For 8 crystals of space group R3m we calculated the band gaps with PBE+D3 in CP2K 2026.2, and the table collects the results. One thing to keep in mind is that the structures were relaxed with PBEsol before these calculations were done. The mean atomic mass is just the formula's atomic masses averaged, so it is not an output of the calculations.

\begin{tabular}{lrr}
\hline
crystal & mean atomic mass (u) & band gap (eV) \\
\hline
Zn2SeS & 60.4 & 1.5 \\
Mg2Zn2CdSe5 & 68.7 & 1.1 \\
Al3GaIn3As7 & 72.8 & 0.1 \\
Zn2AsF & 56.2 & 0.0 \\
Al3GaIn3P7 & 50.9 & 1.0 \\
ZnS & 48.7 & 2.2 \\
Na2Li2SO & 18.0 & 2.3 \\
Al3GaIn3Sb7 & 96.2 & 0.0 \\
\hline
\end{tabular}

Going down a group gives a clean trend here: Al3GaIn3P7 1.0 eV, Al3GaIn3As7 0.1 eV, Al3GaIn3Sb7 0.0 eV. The band gap goes down each time. As a rough pattern, crystals with a larger band gap tend to have a lower mean atomic mass, though not every pair follows it.

Zn2SeS and Al3GaIn3P7 go against the trend. Zn2SeS has the larger band gap of the two (1.5 eV versus 1.0 eV), but its mean atomic mass of 60.4 u is higher than the 50.9 u we get for Al3GaIn3P7. The 3 crystals that contain sulfur have a mean band gap of 2.0 eV. For the rest, the mean is 0.4 eV.